Bulk modulus, elastic constant C33 and formation energy calculated for crystals of four elements

The table below gives the bulk modulus, elastic constant C33 and formation energy of 18 crystals of four elements. All values were obtained from MACE-MPA-0 calculations carried out in MACE 0.3.16. It should be borne in mind that some of these crystals are purely hypothetical, and calculations of this type do not reveal which of them can be made.

| crystal | structure | bulk modulus (GPa) | C33 (GPa) | formation energy (eV/atom) |
|---|---|---|---|---|
| Ba3Ta2SnO9 | P-3m1 | 107 | 133.03 | −2.845 |
| LuInCu2O4 | P-3m1 | 117 | 271.10 | −1.939 |
| NbSnPb2O6 | P4/mmm | 133 | 237.69 | −1.795 |
| AlIn2RuO6 | R-3 | 150 | 173.38 | −1.742 |
| AlInCu2O4 | P-3m1 | 130 | 378.07 | −1.644 |
| ZrTi2TaN4 | P4mm | 264 | 393.85 | −1.542 |
| SrHfCO | P3m1 | 103 | 170.16 | −1.513 |
| ZnCdCu2O4 | P4/mmm | 154 | 186.82 | −0.815 |
| Zr3Ta3Al2C4 | P3m1 | 192 | 309.83 | −0.671 |
| ZrZnCu2Se4 | I-42m | 56 | 66.82 | −0.605 |
| ZrTa2SiC2 | P-3m1 | 199 | 268.23 | −0.584 |
| Mn3Co3AsP2 | P-62m | 130 | 179.01 | −0.504 |
| MnZn2Al2Ni3 | P4/mmm | 128 | 123.38 | −0.373 |
| Fe3Co6Si2Ge | P-3m1 | 228 | 423.47 | −0.286 |
| Ga3BP2N2 | P-4m2 | 93 | 160.95 | −0.239 |
| AgAuPd2Sn | P3m1 | 89 | 155.56 | −0.209 |
| TaNbRu3W | P4mm | 205 | 335.81 | −0.127 |
| ZnCo3NiCu3 | P-6m2 | 161 | 294.24 | 0.081 |

Values of the formation energy range from −2.845 eV/atom for Ba3Ta2SnO9 to 0.081 eV/atom for ZnCo3NiCu3. The data show no consistent trend linking the bulk modulus to the formation energy.